The table below lists 8 crystals that contain lead with their volume per atom and formation energy. All values were calculated with MACE-MPA-0 in MACE.

| crystal | volume per atom (Å³) | formation energy (eV/atom) |
|---|---|---|
| Si3Sn2Pb3 (P3m1) | 31.35 | 0.326 |
| Si5Pb (P3m1) | 23.46 | 0.225 |
| AlGaPbTe4 (I222) | 33.02 | -0.382 |
| Au2SnPbO4 (P-3m1) | 17.15 | -0.840 |
| SrCaPb2O6 (P4/mmm) | 15.49 | -1.692 |
| ScNb2AlPb4O12 (Amm2) | 13.60 | -2.329 |
| Sr2TiPbO6 (P4/mmm) | 14.00 | -2.491 |
| MgTi2PbO6 (I4mm) | 13.96 | -2.694 |

Among these crystals, AlGaPbTe4 has the largest volume per atom (33.02 Å³) and ScNb2AlPb4O12 the smallest (13.60 Å³). If you compare pairs of crystals, the one with the larger volume per atom mostly also has the higher formation energy. Compare AlGaPbTe4 with Si3Sn2Pb3: AlGaPbTe4 has a larger volume per atom (33.02 Å³ versus 31.35 Å³), and still its formation energy of -0.382 eV/atom is lower than the 0.326 eV/atom of Si3Sn2Pb3.